### Crystals that contain ruthenium and their density, volume per atom and Debye temperature

The table holds 12 crystals that contain ruthenium. It lists their density, volume per atom and Debye temperature. The unnamed code was used to compute these with HSE06.

| crystal | structure | density (g/cm³) | volume per atom (Å³) | elastic Debye temperature (K) |
|---|---|---|---|---|
| Ca2AlRuO6 | Fm-3m | 4.68 | 10.8 | 731.25 |
| Al2Ru | Pnma | 6.24 | 13.7 | 534.55 |
| Al2Ru | Cmcm | 6.29 | 13.7 | 550.29 |
| Al2Ru | Fddd | 6.30 | 13.6 | 605.96 |
| Al4Co2CuRu | I4/mmm | 6.69 | 12.1 | 609.85 |
| Al4Co2RhRu | I4/mmm | 7.34 | 12.2 | 630.98 |
| Al3Rh2Ru | P4/mmm | 8.20 | 13.1 | 555.20 |
| RuGe2 | I4/mcm | 8.93 | 15.3 | 416.05 |
| VRuGe | P-6m2 | 9.06 | 13.7 | 396.09 |
| IrRuO4 | I4_1md | 9.58 | 10.3 | 539.32 |
| Nb2Ru | I4/mmm | 9.73 | 16.3 | 358.44 |
| TaRuGe | P-6m2 | 12.98 | 15.1 | 375.68 |

Crystals with a higher Debye temperature mostly have a smaller volume per atom. This is a tendency, not a strict rule. Compare Al2Ru (Fddd) with IrRuO4. The Debye temperature is higher for Al2Ru (Fddd), at 605.96 K against 539.32 K. The volume per atom of Al2Ru (Fddd), 13.6 Å³, is nevertheless larger than that of IrRuO4, 10.3 Å³. Al2Ru (Pnma) has a Debye temperature of 534.55 K, and IrRuO4 one of 539.32 K. These are nearly equal. The volume per atom is 13.7 Å³ for Al2Ru (Pnma) but 10.3 Å³ for IrRuO4.